Here are 9 crystals of space group P4/mmm. The volume per atom and density in each row come from PBE calculations run in the unnamed code. PBE usually gives volumes slightly larger than measured, and so densities slightly too low.

| crystal | volume per atom (Å³) | density (g/cm³) |
|---|---|---|
| K | 84.53 | 0.77 |
| Bi2Se3 | 37.26 | 5.84 |
| RbCl2 | 35.26 | 2.46 |
| Cd3HgTe4 | 28.84 | 7.54 |
| AlCu2 | 19.23 | 4.43 |
| Ta2Ga3 | 18.84 | 10.07 |
| TaMo4 | 18.63 | 10.07 |
| IrS | 14.15 | 13.16 |
| ZnCd5O6 | 13.06 | 7.67 |

Crystals with a larger volume per atom mostly have a lower density. ZnCd5O6 and Ta2Ga3 are one counterexample. The volume per atom of Ta2Ga3 (18.84 Å³) is larger than that of ZnCd5O6 (13.06 Å³), but the density of Ta2Ga3 (10.07 g/cm³) is higher than that of ZnCd5O6 (7.67 g/cm³). Ta2Ga3 has the larger volume per atom, yet it is the denser of the two. The reason is mass: its atoms weigh 114.2 u on average, against 60.3 u for ZnCd5O6. Density is mean atomic mass over volume per atom, so the heavier atoms more than make up for the extra volume. The density ranges from 0.77 g/cm³ for K up to 13.16 g/cm³ for IrS.